Here we list 16 crystals that contain zirconium together with their formation energy and volume per atom. The values are results of PBEsol calculations that we run in VASP. The formula gives the mean atomic mass, so no calculation enters it.

| crystal | structure | formation energy (eV/atom) | mean atomic mass (u) | volume per atom (Å³) |
|---|---|---|---|---|
| Cs2ZrCl6 | Fm-3m | -2.0694 | 63.3 | 30.832 |
| Zr3TiS8 | R-3m | -1.5032 | 48.2 | 21.684 |
| Zr2Ta | P3m1 | 0.1324 | 121.1 | 20.399 |
| Sc2ZrHf5N2 | Amm2 | -0.8141 | 110.2 | 18.018 |
| ZrTa7Si8 | Pmmm | -0.3348 | 98.9 | 15.638 |
| ZrInFeCo | F-43m | -0.2128 | 80.2 | 14.686 |
| ZrSi3Ge2C2 | Cm | -0.0393 | 43.1 | 14.677 |
| Ba2ZrHfO6 | P4/mmm | -3.4427 | 64.0 | 14.529 |
| Ba3Zr2SnO9 | P4/mmm | -3.0722 | 57.1 | 14.436 |
| ZrSiN2O | Cm | -1.8254 | 32.7 | 14.226 |
| Sr3ZrTi2O9 | P4/mmm | -3.2871 | 39.6 | 12.646 |
| ZrSnO4 | Pmn2_1 | -2.6323 | 45.7 | 12.494 |
| Zr3HfO8 | C2/c | -3.5676 | 48.3 | 11.024 |
| Zr2SiSnO8 | Amm2 | -2.7014 | 38.1 | 10.822 |
| ZrCrCN | R3m | -0.7798 | 42.3 | 10.403 |
| ZrHfSi2O8 | I-4 | -3.2379 | 37.8 | 9.690 |

The volume per atom ranges from 9.690 Å³ for ZrHfSi2O8 to 30.832 Å³ for Cs2ZrCl6. In most cases, a higher mean atomic mass goes together with a larger volume per atom.

Compare ZrInFeCo with Zr3TiS8: ZrInFeCo has the higher mean atomic mass, 80.2 u against 48.2 u, while its volume per atom of 14.686 Å³ is smaller than the 21.684 Å³ of Zr3TiS8. The 8 crystals that contain oxygen have a mean volume per atom of 12.483 Å³, the others one of 18.292 Å³.